For 10 crystals of space group P4/mmm I calculated the mean nearest-neighbour distance and density with LDA, running the calculations in the unnamed plane-wave code. The results are in the table that follows. Volumes calculated with LDA are usually a little smaller than measured ones, which makes the densities slightly too high.

| crystal | mean nearest-neighbour distance (Å) | density (g/cm³) |
|---|---|---|
| Mg4Sb2Se | 2.79 | 3.89 |
| Sr3MgFe2O6 | 2.07 | 5.48 |
| BaCaTi2O6 | 2.08 | 5.29 |
| TiMoN2 | 2.11 | 7.60 |
| Mg4As2Se | 2.65 | 3.53 |
| Mg4Bi2Se | 2.85 | 5.22 |
| Sr2HfNbO6 | 2.17 | 6.90 |
| Mg4P2Se | 2.60 | 2.74 |
| AlAuO2 | 1.99 | 8.90 |
| Zn7CuC2 | 2.15 | 7.00 |

A higher density usually goes with a smaller mean nearest-neighbour distance here. Mg4Bi2Se and Mg4P2Se go against this: with 5.22 g/cm³ against 2.74 g/cm³, Mg4Bi2Se has the higher density, while its mean nearest-neighbour distance (2.85 Å) is larger than that of Mg4P2Se (2.60 Å). BaCaTi2O6 and Mg4Bi2Se have nearly the same density, 5.29 g/cm³ and 5.22 g/cm³, but clearly different mean nearest-neighbour distances: 2.08 Å and 2.85 Å.